A look at formation energy, mean nearest-neighbour distance and band gap in crystals that contain sulfur

Calculations with mBEEF, run in VASP 6.6.1, supplied the formation energy, mean nearest-neighbour distance and band gap of the 9 crystals that contain sulfur collected in the table below.

```
crystal            formation energy (eV/atom)  mean nearest-neighbour distance (Å)  band gap (eV)
MgPb2S3 (P-3m1)                       −0.8350                               2.8186            0.9
TiS (NiAs type)                       −1.4234                               2.4730            0.0
GeSeS (P4/mbm)                         0.1506                               2.4399            0.0
SiSeS (P4/mbm)                         0.5042                               2.4239            0.0
VS (NiAs type)                        −0.8490                               2.3733            0.0
AlAgS2 (P6_3/mmc)                     −0.8490                               2.3713            2.4
CaWS4 (I4_1/a)                        −0.9900                               2.3179            1.3
AlAuS2 (P6_3/mmc)                     −0.8350                               2.3126            2.2
AlCuS2 (P6_3/mmc)                     −0.8205                               2.2165            2.1
```

In the series AlCuS2 2.1 eV, AlAgS2 2.4 eV, AlAuS2 2.2 eV, one element moves down its group, but the band gap does not follow a single direction. There is a general trend linking the two properties. Crystals whose band gap is larger mostly have a mean nearest-neighbour distance that is smaller. The comparison between MgPb2S3 and SiSeS breaks the pattern. The band gap is 0.9 eV for MgPb2S3 and 0.0 eV for SiSeS, but the mean nearest-neighbour distance of MgPb2S3, 2.8186 Å, is larger than the 2.4239 Å found for SiSeS. Averaged over the 3 crystals that contain aluminium, the band gap comes to 2.2 eV. The remaining crystals average 0.4 eV.